# Table of volume per atom and effective hole mass for crystals of two elements

This table gives 9 crystals of two elements with their volume per atom and effective hole mass, calculated in CP2K with PBE+D3(BJ).

```
crystal    structure  volume per atom (Å³)  hole mass (mₑ)
BAs      zinc blende                  13.6            0.23
Ba3Sn2      P4_32_12                  39.8            0.88
ZnSe     zinc blende                  22.8            0.23
Ga2S3             Cc                  21.4            0.68
SnS2       CdI2 type                  22.4            0.56
MgI2       CdI2 type                  33.8            0.61
In2S3             Cc                  25.2            0.53
AlP      zinc blende                  20.3            0.35
K2Te3           Pnma                  36.2            1.26
```

Crystals with a larger effective hole mass mostly have a larger volume per atom, with some exceptions. Ga2S3 and In2S3 go against this: Ga2S3 has the larger effective hole mass (0.68 mₑ against 0.53 mₑ) but the smaller volume per atom (21.4 Å³ against 25.2 Å³).